### Calculated lattice parameter c, bulk modulus and Debye temperature, crystals of space group R3m that contain nitrogen

Here we collect lattice parameter c, bulk modulus and Debye temperature of 7 crystals of space group R3m that contain nitrogen, each value calculated with LDA using VASP.

\begin{tabular}{lrrr}
\hline
crystal & c (Å) & bulk modulus (GPa) & elastic Debye temperature (K) \\
\hline
Al2PN & 17.34 & 118 & 605.33 \\
AlBSbN & 17.22 & 121 & 471.44 \\
AlBAsN & 16.17 & 159 & 710.30 \\
ZnGeN2 & 15.60 & 177 & 551.06 \\
ZnSiN2 & 15.34 & 199 & 684.44 \\
B2PN & 14.34 & 231 & 1252.36 \\
HfSi4GeN8 & 14.06 & 267 & 856.24 \\
\hline
\end{tabular}

Reading the table by increasing lattice parameter c gives the crystals in order of decreasing bulk modulus, entry for entry.